**Lattice parameter a and formation energy of crystals of space group P4mm that contain nitrogen**

The table lists the lattice parameter a and formation energy of 7 crystals of space group P4mm that contain nitrogen, calculated with r2SCAN in GPAW.

| crystal | a (Å) | formation energy (eV/atom) |
|---|---|---|
| YScAl2N4 | 3.2137 | -1.521 |
| Sc2AlInN4 | 3.1674 | -1.301 |
| ScAl2InN4 | 3.1084 | -1.081 |
| TaWMo2N2 | 3.0586 | -0.523 |
| Ti2TaWN2 | 3.0545 | -0.606 |
| Nb2Cr2CN | 3.0469 | -0.563 |
| Nb2CrMoN2 | 3.0451 | -0.860 |

A larger lattice parameter a generally went together with a lower formation energy. Against this tendency, the formation energy of TaWMo2N2 (-0.523 eV/atom) was higher than that of Nb2CrMoN2 (-0.860 eV/atom), even though its lattice parameter a was larger (3.0586 Å against 3.0451 Å). YScAl2N4 had the largest lattice parameter a in the table (3.2137 Å), and Nb2CrMoN2 had the smallest lattice parameter a (3.0451 Å).